Given: the density and volume per atom of 9 crystals that contain copper, as calculated with MEAM in LAMMPS. The mean atomic mass needs no calculation of the crystal. The formula gives it.

| crystal | mean atomic mass (u) | density (g/cm³) | volume per atom (Å³) |
|---|---|---|---|
| ZrCu (Cm) | 77.4 | 7.42 | 17.312 |
| Co3Cu5 (P-6m2) | 61.8 | 7.94 | 12.931 |
| Cu3Pt (Cu3Au type) | 96.4 | 12.59 | 12.717 |
| NiCu3 (Pmmm) | 62.3 | 8.95 | 11.570 |
| NiCu (Fdd2) | 61.1 | 8.93 | 11.367 |
| NiCu (CsCl type) | 61.1 | 8.95 | 11.337 |
| Co3Cu (P-6m2) | 60.1 | 8.82 | 11.307 |
| Ni2Cu (I4/mmm) | 60.3 | 8.94 | 11.199 |
| Ni2Cu (CdI2 type) | 60.3 | 8.95 | 11.195 |

- Crystals with a larger volume per atom mostly have a higher mean atomic mass.
- Compare Co3Cu and Ni2Cu (CdI2 type): Co3Cu has the larger volume per atom (11.307 Å³, 11.195 Å³), but the lower mean atomic mass (60.1 u, 60.3 u).
- Compare Co3Cu5 (volume per atom 12.931 Å³, mean atomic mass 61.8 u) with Cu3Pt (volume per atom 12.717 Å³, mean atomic mass 96.4 u): close in volume per atom, clearly apart in mean atomic mass.
- The largest volume per atom belongs to ZrCu, at 17.312 Å³, and the smallest volume per atom to Ni2Cu (CdI2 type), at 11.195 Å³.